The table lists 8 crystals that contain boron with their elastic constant C11 and elastic constant C33. All values were calculated with MACE-MPA-0 in MACE.

```
crystal          C11 (GPa)  C33 (GPa)
GdGa3B3 (R3m)        79.17         92
B7Sb3P4 (R3m)       200.58        291
In2BAsP2 (P3m1)      60.46        145
ScBAsP (R3m)         80.76        189
VFeB (P-62m)        415.71        277
BSbN2 (R3m)         296.41        440
NdAl2BO6 (R32)      197.77        267
MnFeB2 (I-4m2)      415.86        514
```

In most cases, a crystal with a higher elastic constant C11 also has a higher elastic constant C33. This is a tendency, not a law. Compare GdGa3B3 and In2BAsP2: elastic constant C11 79.17 GPa and 60.46 GPa, elastic constant C33 92 GPa and 145 GPa. Here the crystal with the higher elastic constant C11 has the lower elastic constant C33, against the trend. MnFeB2 has the highest elastic constant C33 in the table, 514 GPa. GdGa3B3 has the lowest, 92 GPa.

Not every crystal here may be possible to make. Calculations of this kind cannot tell, and some are known only on paper.